**Crystals that contain nitrogen: formation energy, density of states near the Fermi level, volume per atom and density**

The table lists formation energy, density of states near the Fermi level, volume per atom and density for 13 crystals that contain nitrogen, calculated at the PBE level with CP2K.

\begin{tabular}{lrrrrr}
\hline
crystal & structure & formation energy (eV/atom) & DOS within 0.2 eV of the Fermi level (states/eV per atom) & volume per atom (Å³) & density (g/cm³) \\
\hline
Ta3CN2 & R32 & -0.9790 & 0.45 & 10.99 & 14.7 \\
Ti2VCN2 & Imm2 & -1.3170 & 0.47 & 9.45 & 5.5 \\
TaNb3N4 & C2/m & -1.0595 & 0.40 & 10.81 & 9.9 \\
NbMoCN & Pm & -0.5076 & 0.56 & 10.80 & 8.3 \\
Ta2W3C2N3 & P3m1 & -0.6536 & 0.18 & 10.57 & 15.4 \\
ZrHf3N4 & Pm-3m & -1.8741 & 0.32 & 11.66 & 12.2 \\
Ga2In2Sb3N & R3m & 0.1888 & 0.27 & 28.96 & 5.4 \\
TaN & zinc blende & -0.7690 & 0.62 & 13.29 & 12.2 \\
AlW2N3 & P-6m2 & -0.4066 & 0.30 & 10.00 & 12.1 \\
Sc3NbN4 & Pm-3m & -1.8412 & 0.21 & 11.13 & 5.3 \\
InAsN2 & P-4m2 & 0.5618 & 0.24 & 15.33 & 5.9 \\
HfMo3N4 & P2/m & -0.7236 & 0.45 & 10.57 & 10.3 \\
Hf3MoN2 & Imm2 & -1.1139 & 0.51 & 14.79 & 12.3 \\
\hline
\end{tabular}

The density of states near the Fermi level appears unrelated to the formation energy within this set.